## Crystals that contain nitrogen: densities of states near the Fermi level

The table lists the densities of states near the Fermi level of 12 crystals that contain nitrogen, as calculated with PBE in VASP 6.6.1. The crystal structures had previously been relaxed with PBEsol. The mean atomic mass is not a result of the calculations but follows from the chemical formula.

| crystal | mean atomic mass (u) | DOS within 0.2 eV of the Fermi level (states/eV per atom) |
|---|---|---|
| Ru4N3 (I4/mmm) | 63.8 | 1.08 |
| Ag5Br2N (R-3m) | 89.1 | 0.22 |
| Nb2N3 (P-3m1) | 45.6 | 0.36 |
| ZrTi4N5 (Immm) | 35.3 | 0.40 |
| ZrRu2N3 (Immm) | 55.9 | 0.73 |
| Co2N3 (P-3m1) | 32.0 | 0.82 |
| V2N3 (P-3m1) | 28.8 | 0.48 |
| YSc2N3 (I4/mmm) | 36.8 | 0.02 |
| ZrTi2N2O (I4mm) | 38.5 | 0.52 |
| HfTi2CN2 (Imm2) | 52.4 | 0.36 |
| NbMo3N4 (Cmmm) | 54.6 | 0.62 |
| VMo2Si2N5 (R3m) | 36.9 | 0.44 |

Values of density of states near the Fermi level extend from 0.02 states/eV per atom, calculated for YSc2N3, up to 1.08 states/eV per atom, calculated for Ru4N3. The density of states near the Fermi level and the mean atomic mass vary largely independently of each other in the table.